**The distance to the site's neighbours and change in volume per atom of point defects in crystals that contain silicon**

Here I collect 8 point defects in crystals that contain silicon and give their distance to the site's neighbours and change in volume per atom, each calculated with PBE using Quantum ESPRESSO 7.5.

```
crystal,crystal structure,defect,mean distance to neighbours (Å),change in volume (%)
TaInSi2O8,I-4m2,"Cd-doped, cell of 48 atoms",2.32,0.7
ZrHfSi2O8,I-4m2,"Bi-doped, cell of 36 atoms",2.07,3.7
Si3Sn,R3m,"Al-doped, cell of 28 atoms",2.49,0.6
Si3GeSn2N8,Pm,12.5% C,1.96,2.2
NiSi,Pnma,25% Fe,2.49,-1.1
Ge2SiN4,P2_1/m,"O-doped, cell of 28 atoms",1.89,1.7
RuSi,P2_13,6.25% Re,2.72,0.4
Si5Ge4C,I-4m2,20% Ga,2.49,1.6
```

A larger change in volume per atom usually goes with a smaller distance to the site's neighbours here. Bi-doped ZrHfSi2O8 and O-doped Ge2SiN4 go against this: with 3.7 % against 1.7 %, Bi-doped ZrHfSi2O8 has the larger change in volume per atom, while its distance to the site's neighbours (2.07 Å) is larger than that of O-doped Ge2SiN4 (1.89 Å). The largest change in volume per atom in the table belongs to Bi-doped ZrHfSi2O8, at 3.7 %, and the smallest to NiSi with 25% Fe, at −1.1 %.